# A table of band gap, ionisation energy and electron affinity for films with (11-20) faces

I calculated the band gap, ionisation energy and electron affinity of 17 films with (11-20) faces with PBE0@PBE, using GPAW, and the values are collected below. The crystal structures had been relaxed with PBE before these calculations.

```
crystal          crystal structure              film  band gap (eV)  ionisation energy (eV)  electron affinity (eV)
NaYF4(11-20)                  R-3m             5.9 Å          8.838                    10.3                    1.42
NaHClF(11-20)                  R3m            10.2 Å          6.917                     8.4                    1.50
LaYO3(11-20)                  P3m1             7.6 Å          4.985                     5.8                    0.78
BaHgO2(11-20)                 R-3m             4.2 Å          4.876                     6.3                    1.45
SiC(11-20)                wurtzite   7.7 Å, H-capped          4.735                     6.1                    1.40
AlGaB2N4(11-20)               P3m1             5.8 Å          3.981                     6.3                    2.34
AlP(11-20)                wurtzite             3.9 Å          3.723                     6.9                    3.13
Si5Ge(11-20)                  P3m1   3.9 Å, H-capped          3.512                     5.9                    2.34
CsGeBr3(11-20)                 R3m            16.0 Å          3.456                     6.4                    2.90
ZnSiN2(11-20)                 P3m1             9.2 Å          3.180                     6.5                    3.37
GaAlP2(11-20)                 P3m1             7.8 Å          3.170                     6.5                    3.33
YAl2InN4(11-20)               P3m1             6.8 Å          3.157                     5.6                    2.49
SiGe(11-20)               wurtzite   9.9 Å, H-capped          2.593                     5.3                    2.70
Cs2O(11-20)                   R-3m             6.4 Å          2.558                     3.7                    1.12
Si3Ge(11-20)                  P3m1  15.6 Å, H-capped          2.098                     5.1                    2.99
GaAlSb2(11-20)                 R3m            11.0 Å          1.726                     5.3                    3.58
GeTe(11-20)                    R3m             8.5 Å          1.694                     5.3                    3.65
```

At the top of the range in electron affinity is GeTe(11-20) with 3.65 eV, at the bottom LaYO3(11-20) with 0.78 eV. The band gap and the electron affinity tend to run against each other: a larger band gap mostly comes with a smaller electron affinity. An exception to this tendency: AlP(11-20) has a band gap of 3.723 eV, above the 2.558 eV of Cs2O(11-20), but its electron affinity (3.13 eV) is larger than that of Cs2O(11-20) (1.12 eV). SiGe(11-20) and Cs2O(11-20) are almost equal in band gap, at 2.593 eV and 2.558 eV. Their electron affinities, 2.70 eV and 1.12 eV, are clearly apart. For the 3 crystals that contain oxygen, the electron affinity averages 1.12 eV, while the others average 2.65 eV.